Calculated density and band gap: crystals of space group R-3m

Calculated density and band gap are given here for 8 crystals of space group R-3m. The method is PBE+D3, and the program is CP2K 2026.2.

```
crystal	density (g/cm³)	band gap (eV)
Al4C3	3.0	1.405
BaSrI2F2	4.4	2.470
Cs2O	4.4	0.909
NaAgBr2	4.8	2.057
Sr2IN	4.9	1.890
Bi3Se4	7.6	0.000
AlAuO2	9.6	0.000
Bi	9.7	0.000
```

In most pairs of crystals, the one with the larger band gap has the lower density. Compare NaAgBr2 with Al4C3. The band gap of NaAgBr2 is larger: 2.057 eV against 1.405 eV. The density of NaAgBr2 is higher: 4.8 g/cm³ against 3.0 g/cm³. The comparison of Sr2IN with Cs2O gives one more exception. The band gap is 1.890 eV for Sr2IN and 0.909 eV for Cs2O, so Sr2IN has the larger value. The density is 4.9 g/cm³ for Sr2IN and 4.4 g/cm³ for Cs2O, which makes it higher for Sr2IN. The density is highest for Bi (9.7 g/cm³). It is lowest for Al4C3 (3.0 g/cm³).